### On the change in volume per atom and distance to the site's neighbours of point defects in crystals that contain indium

Below are change in volume per atom and distance to the site's neighbours of 12 point defects in crystals that contain indium, all computed with PBEsol using GPAW 26.7.0.

| crystal | crystal structure | defect | change in volume (%) | mean distance to neighbours (Å) |
|---|---|---|---|---|
| InTl | R-3m | 25% Cd | -3.29 | 3.32 |
| In2CuS4 | spinel | Mn-doped, cell of 28 atoms | -2.72 | 2.36 |
| Ga4InSb5 | Cm | 8.33% Zn | -0.89 | 2.60 |
| Ga2InAs3 | R3 | Ti-doped, cell of 24 atoms | -0.86 | 2.48 |
| Li3In | Fm-3m | Cd-doped, cell of 32 atoms | -0.46 | 2.83 |
| Nb2InC | P6_3/mmc | N-doped, cell of 32 atoms | -0.36 | 2.16 |
| GaIn2As3 | P3m1 | 5.56% Ge | -0.27 | 2.48 |
| In2CuPS2 | I-4m2 | 10% As | 0.81 | 2.47 |
| AlIn2SbAs2 | P3m1 | Te-doped, cell of 24 atoms | 1.04 | 2.87 |
| AlIn2As3 | Imm2 | Ge-doped, cell of 30 atoms | 1.23 | 2.50 |
| InAs | zinc blende | 6.25% Pb | 1.42 | 2.77 |
| In6AsP5 | C222 | 20% Ge | 1.95 | 2.60 |

The change in volume per atom spans from -3.29 % for InTl with 25% Cd to 1.95 % for In6AsP5 with 20% Ge. No clear link between the distance to the site's neighbours and the change in volume per atom appears here. Crystals that contain arsenic (6 in all) average 0.75 % in change in volume per atom, against -1.15 % for the remaining ones.